Here you will find 9 films that contain sulfur, each with its surface energy, electron affinity, ionisation energy and minimum direct gap as calculated in CP2K at the PBEsol level.

| crystal | crystal structure | film | surface energy (J/m²) | electron affinity (eV) | ionisation energy (eV) | minimum direct gap (eV) |
|---|---|---|---|---|---|---|
| Cd2Pb3Te2S3(11-20) | R3m | 8.4 Å | 0.298 | 3.753 | 4.761 | 1.008 |
| Pb4TeSe2S(100) | C2/m | 14.2 Å | 0.494 | 4.298 | 5.294 | 1.012 |
| PbS(001) | rock salt | 18.0 Å | 0.272 | 3.531 | 4.441 | 0.911 |
| Hg3Te2S(11-20) | P3m1 | 6.7 Å | 0.166 | 4.268 | 5.039 | 0.771 |
| ZnHgSeS(11-20) | P3m1 | 8.1 Å | 0.196 | 4.192 | 5.561 | 1.369 |
| Zn5Se2S3(11-20) | R3m | 5.8 Å | 0.472 | 3.392 | 5.883 | 2.492 |
| LaYS3(11-20) | P3m1 | 6.7 Å | 0.795 | 2.377 | 4.304 | 2.105 |
| RbYS2(11-20) | R-3m | 6.1 Å | 0.782 | 2.304 | 4.010 | 1.714 |
| LiYS2(11-20) | R-3m | 7.7 Å | 0.974 | 3.005 | 5.148 | 2.209 |

The largest minimum direct gap belongs to Zn5Se2S3(11-20), and the smallest to Hg3Te2S(11-20). The minimum direct gap mostly rises along with the surface energy.

Cd2Pb3Te2S3(11-20) and ZnHgSeS(11-20) go against this: Cd2Pb3Te2S3(11-20) has a surface energy of 0.298 J/m² and ZnHgSeS(11-20) one of 0.196 J/m², but the minimum direct gap is 1.008 eV for Cd2Pb3Te2S3(11-20) and 1.369 eV for ZnHgSeS(11-20), so that of Cd2Pb3Te2S3(11-20) is smaller. On average, the minimum direct gap comes to 0.930 eV for the 3 crystals that contain tellurium and to 1.800 eV for the remaining ones.